Crystals of space group Cm that contain phosphorus: band gaps

For 16 crystals of space group Cm that contain phosphorus, the table gives band gaps. The values come from PBE+D3 calculations run in GPAW. Geometries come from a prior relaxation with PBE. The mean atomic mass follows directly from each formula and is not a result of the calculations.

```
crystal        band gap (eV)  mean atomic mass (u)
Al2Ga2InP5              1.59                 46.31
Al3Ga2As2P3             1.47                 46.32
AlGa3In2P6              1.06                 54.30
Ga8SbAsP6               0.42                 58.77
Al2Ga3As4P              1.00                 59.38
AlIn3P4                 1.00                 61.92
Ga5In3SbAsP6            0.00                 67.23
GaIn3P4                 0.50                 67.26
AlGa3Au2P6              0.00                 67.99
Al2Ga3Sb2As2P           0.36                 68.75
Ga4In4As3P5             0.31                 69.86
Al2Ga3Sb3AsP            0.24                 73.43
Al2Ga3Sb4P              0.15                 78.11
GaIn3As2P2              0.00                 78.25
In5As4P                 0.00                 90.48
Ba4Zn2Bi2AsP            0.36                120.39
```

Crystals with a higher mean atomic mass mostly have a smaller band gap. Compare Ba4Zn2Bi2AsP with Ga5In3SbAsP6. Ba4Zn2Bi2AsP has the higher mean atomic mass, 120.39 u against 67.23 u, and still its band gap of 0.36 eV is larger than the 0.00 eV of Ga5In3SbAsP6. The mean band gap is 0.76 eV among the 9 crystals that contain aluminium and 0.23 eV among the others.